## Summary of maximum atomic spin moment, Fermi velocity and degree of spin polarisation near the Fermi level for crystals of space group P-3m1

Listed below are 7 crystals of space group P-3m1 together with their maximum atomic spin moment, Fermi velocity and degree of spin polarisation near the Fermi level. These values were obtained from WC calculations in GPAW. All crystal structures had been relaxed with PBEsol before the present calculations were made. The mean atomic mass listed in the table is obtained from the formula and not from the calculations.

| crystal | max. spin moment of an atom (μB) | mean atomic mass (u) | mean Fermi velocity (×10⁵ m/s) | degree of spin polarisation (%) |
|---|---|---|---|---|
| MnCdTe2 | 4.0 | 105.64 | 3.870 | 7 |
| MnZnTe2 | 3.9 | 93.88 | 4.216 | 1 |
| MnCoTe2 | 3.1 | 92.27 | 3.214 | 6 |
| MnHgTe2 | 2.6 | 127.68 | 3.666 | 25 |
| NbMnP2 | 1.7 | 52.45 | 3.295 | 4 |
| MnMoP2 | 1.5 | 53.21 | 3.953 | 3 |
| VMnP2 | 1.4 | 41.96 | 2.533 | 11 |

Of the crystals in the table, MnCdTe2 has the largest maximum atomic spin moment, at 4.0 μB, and VMnP2 has the smallest, at 1.4 μB. As a rule, though not without exceptions, the crystals with the larger maximum atomic spin moment are also those with the higher mean atomic mass. One exception is MnZnTe2, compared with MnHgTe2. Although the maximum atomic spin moment of MnZnTe2 is larger (3.9 μB against 2.6 μB), its mean atomic mass (93.88 u) is lower than that of MnHgTe2 (127.68 u). A mean maximum atomic spin moment of 3.4 μB is obtained for the 4 crystals that contain tellurium, against 1.5 μB for all others.